### Computed density and volume per atom for a set of crystals that contain chlorine

Calculations with PBE in VASP supply the density and volume per atom of the 6 crystals that contain chlorine gathered in the following table. Mean atomic masses are taken from the formula rather than from the calculations.

| crystal | structure | mean atomic mass (u) | density (g/cm³) | volume per atom (Å³) |
|---|---|---|---|---|
| Ag3BrCl2 | P6/mmm | 79.1 | 5.475 | 24.0 |
| SnBrCl3 | cubic perovskite | 61.0 | 3.471 | 29.2 |
| NaCl | zinc blende | 29.2 | 1.587 | 30.6 |
| Rb2ClF | R-3m | 56.3 | 3.119 | 30.0 |
| Zr2Cl | Pn-3m | 72.6 | 4.470 | 27.0 |
| Zr2Cl | P4/mbm | 72.6 | 4.581 | 26.3 |

With 30.6 Å³, NaCl has the largest volume per atom in the table, and Ag3BrCl2 has the smallest, at 24.0 Å³. Here the ranking by volume per atom is a precise inversion of the ranking by density.